Calculated mean nearest-neighbour distance, elastic constant C12 and elastic constant C13 of crystals of space group P4/mmm

Listed below are mean nearest-neighbour distance, elastic constant C12 and elastic constant C13 for 11 crystals of space group P4/mmm. None of the values is measured, since all come from r2SCAN calculations in VASP 6.6.1.

```
crystal    mean nearest-neighbour distance (Å)  C12 (GPa)  C13 (GPa)
KMg4As2P                                2.7527       13.4          8
Sn2TeS                                  3.0626       51.1          8
RbMg4As2P                               2.7636       14.1          9
CsMg4As2P                               2.7787       15.0         11
SrCaS2                                  2.9444       43.3         21
Sr6SiGeO2                               2.7317       22.2         22
Mg4SiGe                                 2.7438       25.0         23
Cd2TeS                                  2.8946       49.7         41
SrNiO2                                  2.0934      238.8         59
HfTaB2                                  2.3442      185.5         85
MnPt                                    2.7074      101.5        156
```

In the series KMg4As2P 8 GPa, RbMg4As2P 9 GPa, CsMg4As2P 11 GPa, one element moves down a group while the rest stays fixed. The elastic constant C13 rises at every step. The data show a tendency for the elastic constant C12 and the elastic constant C13 to move together. A crystal with a higher elastic constant C12 mostly has a higher elastic constant C13. The trend does not hold for Sn2TeS relative to Sr6SiGeO2. The elastic constant C12 is higher for Sn2TeS (51.1 GPa) than for Sr6SiGeO2 (22.2 GPa). The elastic constant C13 of Sn2TeS (8 GPa) is nonetheless lower than that of Sr6SiGeO2 (22 GPa). The comparison of SrNiO2 with MnPt gives a further counterexample. Although SrNiO2 has a higher elastic constant C12 than MnPt (238.8 GPa against 101.5 GPa), its elastic constant C13 is lower (59 GPa against 156 GPa). The mean elastic constant C13 is 13 GPa over the 4 crystals that contain magnesium. Over all other crystals it is 56 GPa.